**Table of band gap on the k-point mesh and net spin moment per atom for crystals of space group C2/m**

We calculate the band gap on the k-point mesh and net spin moment per atom of 11 crystals of space group C2/m. We use r2SCAN and run the calculations in VASP. The table below shows the results. The crystal structures come from an earlier relaxation with PBE+U. Zero stands for any gap under 0.1 eV. We list the mean atomic mass for comparison. It comes from the formula, not from the calculations.

| crystal | gap on the k-point mesh (eV) | net moment per atom (μB) | mean atomic mass (u) |
|---|---|---|---|
| Na3Cr2FeO6 | 1.1 | 0.00 | 27.1 |
| LiMn2CoO6 | 1.5 | 0.00 | 27.2 |
| VMn3Al2O8 | 0.0 | 0.26 | 28.4 |
| Sr2NiP2O8 | 1.3 | 0.00 | 32.6 |
| SrMn2NiO6 | 0.0 | 0.80 | 35.2 |
| LuVMn6O12 | 0.0 | 1.30 | 37.4 |
| Mn4Sn2O9F2 | 0.0 | 0.71 | 37.6 |
| Cr7BiO12 | 0.0 | 1.05 | 38.2 |
| Sr2Mn3O5 | 0.5 | 0.00 | 42.0 |
| Mn2Sn4O9F2 | 1.2 | 0.59 | 45.1 |
| Cs4Rb2Co2O5 | 1.2 | 0.00 | 69.3 |

As a rule, a larger band gap on the k-point mesh comes with a smaller net spin moment per atom. The rule is a tendency, not a law. An exception is Mn2Sn4O9F2 against Sr2Mn3O5: Mn2Sn4O9F2 has the larger band gap on the k-point mesh of the two (1.2 eV against 0.5 eV), yet its net spin moment per atom of 0.59 μB is larger than that of Sr2Mn3O5 (0.00 μB).